# Crystals of two elements: minimum direct gaps

For 9 crystals of two elements we calculated the minimum direct gaps with r2SCAN, using Quantum ESPRESSO 7.5. The results are collected in the table below. The structures were not relaxed in this step but had already been optimised with PBE. It should be borne in mind that the mean atomic mass is determined by the formula and not by the calculations.

| crystal | minimum direct gap (eV) | mean atomic mass (u) |
|---|---|---|
| RuSi (zinc blende) | 0.4 | 64.58 |
| HfS2 (I4_1/amd) | 1.3 | 80.87 |
| AlN (P6_3/mmc) | 3.7 | 20.49 |
| BeF2 (P6_222) | 9.0 | 15.67 |
| CsAu (CsCl type) | 2.2 | 164.94 |
| TiO2 (P4_2/nmc) | 3.1 | 26.62 |
| AlN (rock salt) | 6.0 | 20.49 |
| Si3P4 (P6_3/m) | 0.2 | 29.74 |
| CdF2 (fluorite) | 4.0 | 50.14 |

Broadly speaking, the mean atomic mass and the minimum direct gap move in opposite directions: where the former is higher, the latter is usually smaller. This tendency is not without exceptions. CsAu has a higher mean atomic mass than Si3P4 (164.94 u against 29.74 u), yet its minimum direct gap is larger (2.2 eV against 0.2 eV). At 9.0 eV, the minimum direct gap of BeF2 is the largest in the set. The smallest value, 0.2 eV, belongs to Si3P4.